The table lists band gap, density and volume per atom for 8 crystals of space group I4/mmm. All values were calculated with r2SCAN in the unnamed plane-wave code.

```
crystal     band gap (eV)  density (g/cm³)  volume per atom (Å³)
K2Na3I5              4.31             3.38                38.405
Li3SbO4              2.67             4.71                 9.113
Ca4Bi2O              1.19             5.33                26.446
CrRe2MoO12           0.00             5.75                12.854
Ba3In2O5F2           2.42             6.29                16.704
VGe2                 0.00             7.50                14.476
NbPd7                0.00            11.50                15.126
CoAuSn               0.00            12.18                17.023
```

Sorting by density roughly reverses the order by band gap. The crystals with a higher density mostly show a smaller band gap. Ba3In2O5F2 and Ca4Bi2O form an exception. Ba3In2O5F2 has a higher density (6.29 g/cm³ against 5.33 g/cm³). Its band gap is larger all the same (2.42 eV against 1.19 eV).